**Band gaps for a set of crystals that contain indium**

This table holds calculated band gaps for 11 crystals that contain indium. The calculations were done in FLEUR MaX-R8.1 at the PBEsol level. The mean atomic mass is given by the formula of each crystal and was not computed.

```
crystal     structure  band gap (eV)  mean atomic mass (u)
Al2GaInN4        P2/m          1.381                    37
Y2Sc2InN5        R-3m          0.494                    45
In2Ni2Au         P3m1          0.000                   109
In4AsP3          Amm2          0.267                    78
YScIn2N4          R3m          1.046                    52
Mg4In2SbAs     P4/mmm          0.000                    65
YSc2InN4       P4/mmm          0.334                    44
ZrHfIn6          I4mm          0.000                   120
InNiCu           P3m1          0.000                    79
Zn2GaIn3O8       R-3m          1.389                    48
InCo2Ge       Heusler          0.000                    76
```

The 4 crystals that contain nitrogen have a mean band gap of 0.814 eV. For the others, the mean is 0.237 eV. In most cases, the crystals with a larger band gap are those with a lower mean atomic mass. The tendency does not hold for In4AsP3 and Mg4In2SbAs. With 0.267 eV against 0.000 eV, In4AsP3 has the larger band gap, but with 78 u against 65 u, its mean atomic mass is higher. Another such case is YScIn2N4 compared with YSc2InN4. The band gap of YScIn2N4, 1.046 eV, is larger than the 0.334 eV found for YSc2InN4, yet the mean atomic mass of YScIn2N4 (52 u) is higher than that of YSc2InN4 (44 u).

Band gaps calculated with PBEsol are usually smaller than measured ones.